### Table of band gap, electron affinity and ionisation energy: films with (110) faces

The table lists the band gap, electron affinity and ionisation energy of 12 films with (110) faces, calculated with PBE+D3 in Quantum ESPRESSO 7.5. Each structure was first relaxed with PBE.

```
crystal             crystal structure                    film  band gap (eV)  electron affinity (eV)  ionisation energy (eV)
Cd2As2O7(110)                    C2/m                  16.7 Å            1.8                    5.46                    7.24
SiS2(110)                       I-42d                  13.4 Å            2.5                    4.30                    6.77
NaCl(110)                   rock salt                   4.0 Å            4.5                    2.06                    6.56
AlCuS2(110)                     I-42d                   3.8 Å            2.6                    3.31                    5.91
InP(110)                  zinc blende                  10.5 Å            1.0                    4.14                    5.18
BAs(110)                  zinc blende                  15.3 Å            0.3                    4.76                    5.08
SiC(110)                  zinc blende        15.5 Å, H-capped            1.7                    3.36                    5.06
In2SbP(110)                         –   9 Å, P at the surface            0.5                    4.41                    4.87
In2SbAs(110)                        –  9 Å, As at the surface            0.6                    4.16                    4.73
InSb(110)                           –  9 Å, Sb at the surface            0.7                    3.86                    4.58
SrCa2BiP(110)                       –  9 Å, Bi at the surface            0.2                    3.40                    3.57
Sr3Ca6BiSb2P3(110)                  –  9 Å, Sb at the surface            0.3                    3.23                    3.56
```

In most pairs of crystals, the one with the larger band gap also has the higher ionisation energy. Compare InSb(110) and BAs(110): the band gap is 0.7 eV against 0.3 eV, so larger for InSb(110), but the ionisation energy of InSb(110), 4.58 eV, is lower than the 5.08 eV of BAs(110). NaCl(110) is another exception: its band gap is larger than that of Cd2As2O7(110) (4.5 eV against 1.8 eV), yet its ionisation energy of 6.56 eV is lower than the 7.24 eV of Cd2As2O7(110). Of all entries, Cd2As2O7(110) has the highest ionisation energy, at 7.24 eV, while Sr3Ca6BiSb2P3(110) has the lowest, at 3.56 eV. For the 4 crystals that contain phosphorus, the ionisation energy averages 4.29 eV. For the others it averages 5.74 eV.